Calculated mean nearest-neighbour distance and surface energy for films that contain indium

Mean nearest-neighbour distance and surface energy of 10 films that contain indium, from MACE-MPA-0 calculations in MACE 0.3.16.

```
crystal          crystal structure    film  mean nearest-neighbour distance (Å)  surface energy (J/m²)
AlIn2Cu3O6(100)               C2/m   5.1 Å                                 1.91                  1.319
InGaZnO4(11-20)                R3m   8.4 Å                                 1.98                  1.013
AlInP2(11-20)                  R3m   4.0 Å                                 2.37                  0.572
In2SbAs(11-20)                 R3m   8.9 Å                                 2.70                  0.390
AlIn2As3(11-20)               P3m1   4.3 Å                                 2.53                  0.430
Ga4InP5(11-20)                 R3m   5.9 Å                                 2.36                  0.657
GaIn2Te3(100)                 Immm   6.5 Å                                 2.98                  0.302
GaInN2(010)                   R-3m   7.9 Å                                 2.11                  1.274
Al3InN4(010)                    Cm   4.8 Å                                 1.87                  1.811
InPd(110)                CsCl type  11.5 Å                                 2.80                  0.661
```

GaIn2Te3(100) tops the table in mean nearest-neighbour distance with 2.98 Å, and Al3InN4(010) comes last with 1.87 Å. Where surface energy is higher, mean nearest-neighbour distance is mostly smaller. Against the trend, InPd(110) has a higher surface energy than AlInP2(11-20), 0.661 J/m² against 0.572 J/m², while its mean nearest-neighbour distance of 2.80 Å is larger than the 2.37 Å of AlInP2(11-20).